**Calculated band gaps for crystals of four elements**

The values in the table were obtained from vdW-DF2 calculations in VASP and cover the band gaps of 7 crystals of four elements. The crystal structures had been relaxed beforehand with HSE06. Unlike the other columns, the mean atomic mass did not come from the calculations. It followed directly from the formula.

| crystal | structure | mean atomic mass (u) | band gap (eV) |
|---|---|---|---|
| Mg2ZnCd2S5 | Imm2 | 49.9 | 1.882 |
| Y2ZnNiO6 | R-3 | 39.8 | 1.484 |
| AlGaAg2O4 | P-3m1 | 47.1 | 1.040 |
| ZnIn2SnP4 | I-42m | 67.2 | 0.514 |
| ZnIn2SnP4 | Pmm2 | 67.2 | 0.174 |
| CdHg2Se2S | Cmc2_1 | 117.3 | 0.000 |
| ZnIn2SnP4 | Amm2 | 67.2 | 0.000 |

Averaged over the 3 crystals that contain indium, the band gap was 0.229 eV. For the other crystals, the mean was 1.101 eV. A larger band gap tended to go with a lower mean atomic mass in this set. Comparing Mg2ZnCd2S5 with Y2ZnNiO6 went against the tendency: the band gap of Mg2ZnCd2S5 was larger (1.882 eV against 1.484 eV), yet its mean atomic mass was higher (49.9 u against 39.8 u).